6 films that contain niobium listed. Their ionisation energy and electron affinity were calculated with PBE, run in SIESTA. Note on geometry. Relaxed earlier with PBEsol, a different method.

```
crystal           crystal structure    film  ionisation energy (eV)  electron affinity (eV)
NaNbO3(10-11)                   R-3  17.7 Å                     6.2                     2.4
NbN(110)                     I4_1md   5.1 Å                     2.6                     2.5
KLiNb2Se4(11-20)              P-3m1   7.0 Å                     3.1                     3.1
LiNbS2(10-10)              P6_3/mmc  14.4 Å                     4.5                     4.5
TiNbO4(010)                    Pnc2   9.3 Å                     4.6                     4.5
Nb2AsP(010)                    Imm2   3.4 Å                     4.8                     4.7
```

Checked electron affinity against ionisation energy. No clear relation in this set.